## Notes on band gap, formation energy and density of crystals that contain selenium

This table holds the band gap, formation energy and density of 16 crystals that contain selenium, calculated with LDA in Quantum ESPRESSO.

| crystal | band gap (eV) | formation energy (eV/atom) | density (g/cm³) |
|---|---|---|---|
| K2SeO (P6_3mc) | 0.8 | -1.1336 | 3.22 |
| Sc2SeS2 (I-4m2) | 0.3 | -1.7123 | 3.39 |
| GaInSe2 (P-6m2) | 0.3 | -0.4923 | 5.62 |
| ZnCdSe2 (P-4m2) | 0.7 | -0.5807 | 5.76 |
| GeSe (rock salt) | 0.0 | -0.2387 | 6.02 |
| CdPbSe2 (P-4m2) | 0.6 | -0.3357 | 6.18 |
| SnSe (rock salt) | 0.0 | -0.4398 | 6.42 |
| In2HgSe4 (I-4) | 0.4 | -0.4228 | 6.57 |
| Cd2Sn2Se3S (R3m) | 0.0 | -0.4612 | 6.63 |
| Na2Hg2SeC (P-6m2) | 0.0 | 0.5009 | 7.17 |
| Hf2Se3S (P3m1) | 0.2 | -1.4256 | 7.68 |
| HgSe (zinc blende) | 0.0 | -0.1777 | 8.31 |
| Au2PbSe4 (I4_1/a) | 0.0 | -0.1679 | 9.30 |
| Pt2TeSeS2 (P3m1) | 0.0 | 0.0046 | 9.36 |
| In2Ni8Se (P4/mmm) | 0.0 | -0.1253 | 9.62 |
| HfSe (NiAs type) | 0.0 | -1.2409 | 11.72 |

As a rule in this table, a larger band gap goes together with a lower density. An exception is Hf2Se3S: its band gap is larger than that of GeSe (0.2 eV against 0.0 eV), yet its density is higher (7.68 g/cm³ against 6.02 g/cm³). Calculations of this kind leave open whether all these crystals can be made. Some of them exist only on paper.